Listed below are the minimum direct gaps of 12 crystals of four elements. The numbers come from calculations with PBE as the method and FLEUR as the code. Mean atomic masses were worked out from the formulas and do not depend on the method of calculation.

```
crystal     structure  minimum direct gap (eV)  mean atomic mass (u)
Lu2ScAlO6          R3                     4.55                    52
AlGaSbAs          R3m                     0.26                    73
Y3Sc2Al2N7        R3m                     0.94                    36
KTaAg2S4        I-42m                     1.26                    71
Ba2SrTi3O9      P-3m1                     1.96                    43
SrSn2PbO6       I-42m                     1.74                    63
LaScSb2O6         R3m                     3.55                    52
BaTi2PbO6        Pmm2                     2.69                    54
ZnPb3Se3S         R3m                     1.48                   119
YSc4AlN6         C2/m                     0.70                    32
K2Na2PBr         P4mm                     0.24                    39
ZnCdSeS          Pmm2                     0.88                    72
```

No crystal here exceeds Lu2ScAlO6 in minimum direct gap, which reaches 4.55 eV, and none falls below K2Na2PBr, which comes to 0.24 eV. Between the minimum direct gap and the mean atomic mass, no consistent trend can be seen here. The 5 crystals that contain oxygen have a mean minimum direct gap of 2.90 eV, the others one of 0.82 eV.

It should be kept in mind that some of these crystals exist only on paper, and calculations like these do not show whether they can be made.